The table below gives the formation energy, longitudinal speed of sound, transverse speed of sound and Young's modulus of 13 crystals that contain oxygen, as calculated with PBE in the unnamed plane-wave code.

| crystal | formation energy (eV/atom) | longitudinal speed of sound (km/s) | transverse speed of sound (km/s) | Young's modulus (GPa) |
|---|---|---|---|---|
| Cu3AgSO (R3m) | −0.2367 | 3.361 | 1.2 | 24.0 |
| NaReO4 (I4_1/a) | −1.8632 | 2.642 | 1.3 | 23.7 |
| NbBiO4 (Pnna) | −2.1113 | 3.829 | 1.8 | 60.8 |
| MgCd2O3 (P3m1) | −1.4910 | 4.868 | 2.1 | 66.4 |
| HfSnO4 (C2/m) | −2.5022 | 5.632 | 2.6 | 126.5 |
| In2AsO5 (P-1) | −1.3658 | 4.686 | 2.6 | 99.4 |
| In2PO5 (P-1) | −1.8304 | 5.074 | 2.8 | 110.3 |
| ZrGeO4 (P2/c) | −2.4004 | 6.719 | 3.0 | 124.8 |
| Sc2B2S5O (C2) | −1.3485 | 6.380 | 3.3 | 76.9 |
| BaSrZr2O6 (Pmm2) | −3.2634 | 6.574 | 3.7 | 195.6 |
| Ba3Zr2SnO9 (Cmmm) | −2.9253 | 6.451 | 3.8 | 223.3 |
| SiO2 (P3_221) | −2.7760 | 5.906 | 4.1 | 86.5 |
| CaLaTi2O6 (Fm-3m) | −3.1545 | 7.703 | 4.2 | 235.9 |

The highest Young's modulus in the table is found for CaLaTi2O6 (235.9 GPa), and the lowest for NaReO4 (23.7 GPa). Where the longitudinal speed of sound is higher, the Young's modulus is mostly higher too. An exception is seen with Sc2B2S5O and In2PO5: Sc2B2S5O has the higher longitudinal speed of sound (6.380 km/s against 5.074 km/s), yet its Young's modulus (76.9 GPa) is lower than that of In2PO5 (110.3 GPa).